# Longitudinal speed of sound, effective electron mass and Poisson's ratio in crystals that contain tungsten, calculated values

The table lists 6 crystals that contain tungsten. For each crystal it gives the longitudinal speed of sound, effective electron mass and Poisson's ratio. All values were calculated with r2SCAN in the unnamed code.

```
crystal    structure  longitudinal speed of sound (km/s)  electron mass (mₑ)  Poisson's ratio
WPbO4       I4_1/amd                               3.578                0.90            0.392
ZnWN2       P6_3/mmc                               6.252                0.46            0.309
SrMnWO6         P312                               5.489                2.85            0.304
Rb3W2Cl9    P6_3/mmc                               2.594                7.64            0.266
CsScWMoO8       P3m1                               3.699                1.26            0.232
MgWN2       P6_3/mmc                               7.465                0.48            0.194
```

Of all crystals here, Rb3W2Cl9 has the largest effective electron mass. Its value is 7.64 mₑ. The smallest effective electron mass is that of ZnWN2, at 0.46 mₑ. The longitudinal speed of sound mostly falls as the effective electron mass grows. A few crystals may break this pattern. SrMnWO6 and WPbO4 go against this tendency. SrMnWO6 has the larger effective electron mass, 2.85 mₑ against 0.90 mₑ. Yet its longitudinal speed of sound is higher, 5.489 km/s against 3.578 km/s.